# Crystals that contain strontium and their calculated Debye temperature, elastic constant C44 and Young's modulus

The table below contains 11 crystals that contain strontium, together with their Debye temperature, elastic constant C44 and Young's modulus as calculated in MACE with MACE-MPA-0. Unlike the other columns, the mean atomic mass is not calculated but taken from the formula.

```
crystal                    mean atomic mass (u)  elastic Debye temperature (K)  C44 (GPa)  Young's modulus (GPa)
SrMgO2 (P4/mmm)                           35.98                          556.8       73.2                 171.22
Sr3Al2O6 (I4/mmm)                         37.53                          539.7       69.6                 176.09
BaSr2Ti3O9 (P-3m1)                        40.01                          637.9      101.4                 265.50
SrGeO3 (cubic perovskite)                 41.65                          650.5      148.1                 289.45
Sr2NbSnO6 (P4/m)                          48.29                          479.6       67.0                 177.36
Sr2ZrHfO6 (P4mm)                          54.09                          429.4       36.1                 160.21
BaSr2Sn3O9 (P-3m1)                        54.18                          485.0       84.0                 200.80
Sr2ZrTaO6 (P4/mmm)                        54.34                          475.0       57.5                 198.10
Ba2SrSn3O9 (P-3m1)                        57.49                          480.7       84.1                 206.79
SrSn2PbO6 (P4/mmm)                        62.82                          454.1       76.5                 205.51
SrHg (CsCl type)                         144.11                          155.2       18.3                  41.08
```

In most cases, the crystals with a higher Young's modulus are also those with a higher elastic constant C44. An exception is found in Sr2ZrTaO6 and SrMgO2: although the Young's modulus of Sr2ZrTaO6 is higher (198.10 GPa against 171.22 GPa), its elastic constant C44 is lower than that of SrMgO2 (57.5 GPa against 73.2 GPa). Among these crystals, the elastic constant C44 of SrGeO3 is the highest, at 148.1 GPa. That of SrHg is the lowest, at 18.3 GPa.